What follows are 7 crystals that contain magnesium with their formation energy, mean nearest-neighbour distance and minimum direct gap. Every value comes from our own PBEsol calculations in VASP 6.6.1.

| crystal | structure | formation energy (eV/atom) | mean nearest-neighbour distance (Å) | minimum direct gap (eV) |
|---|---|---|---|---|
| Mg4SiSnO8 | I-4 | -2.509 | 1.8402 | 2.8 |
| MgBeSe2 | P3m1 | -0.905 | 2.3118 | 2.6 |
| MgTa2O6 | Cmmm | -2.906 | 1.9503 | 2.5 |
| Mg5Cd3S8 | P-42m | -1.115 | 2.4597 | 2.3 |
| MgRh2O4 | spinel | -1.359 | 2.0164 | 1.0 |
| MgHg2SeS2 | I-4m2 | -0.583 | 2.5211 | 0.2 |
| MgCd2Hg3S6 | P3m1 | -0.525 | 2.5140 | 0.2 |

There is a rough trend in the table: a higher formation energy mostly comes with a larger mean nearest-neighbour distance. An exception to watch for is Mg4SiSnO8. Its formation energy of -2.509 eV/atom is above the -2.906 eV/atom of MgTa2O6, and still its mean nearest-neighbour distance (1.8402 Å) is smaller than that of MgTa2O6 (1.9503 Å). The mean nearest-neighbour distance ranges from 1.8402 Å for Mg4SiSnO8 up to 2.5211 Å for MgHg2SeS2.